Crystals of space group Pmmm compared by Fermi velocity, formation energy, density of states near the Fermi level and volume per atom

This table gives calculated Fermi velocity, formation energy, density of states near the Fermi level and volume per atom of 15 crystals of space group Pmmm. The calculations were done with PBE in VASP.

```
crystal	mean Fermi velocity (×10⁵ m/s)	formation energy (eV/atom)	DOS within 0.2 eV of the Fermi level (states/eV per atom)	volume per atom (Å³)
AlCuAgPt	6.993	-0.3609	0.379	14.81
MgTa2Au	3.338	0.1426	0.929	18.00
TaCoIrRu	3.858	-0.3867	0.851	14.05
NbCoRuMo	4.340	-0.0258	1.089	14.44
LiFeNiPt	3.459	-0.1955	0.711	12.57
CoCu3	2.889	0.1274	0.874	11.72
VCoSi2	2.057	-0.3393	0.886	11.81
TiTaGe2	3.844	-0.1805	0.742	16.53
ZrTaC2	6.317	0.1372	0.424	12.78
GdZn3	4.244	-0.1933	0.821	20.06
ZrNbSi2	5.121	-0.4256	0.579	17.05
FeNi3	2.592	-0.0516	1.039	11.10
CaNiSO	3.547	-1.2090	0.561	16.77
Ta2AuPd	5.505	-0.1663	0.616	16.95
TiAlCoW	3.095	-0.1441	1.067	14.19
```

At 1.089 states/eV per atom, the density of states near the Fermi level of NbCoRuMo is the highest in the table. At 0.379 states/eV per atom, that of AlCuAgPt is the lowest. In general, the density of states near the Fermi level decreases as the Fermi velocity increases, though not in every case. The trend does not always hold. NbCoRuMo has a higher Fermi velocity than LiFeNiPt (4.340 ×10⁵ m/s against 3.459 ×10⁵ m/s), yet its density of states near the Fermi level is higher: 1.089 states/eV per atom compared with 0.711 states/eV per atom. Splitting the table by whether the crystals contain cobalt gives a mean density of states near the Fermi level of 0.953 states/eV per atom for those 5 and 0.680 states/eV per atom for the others.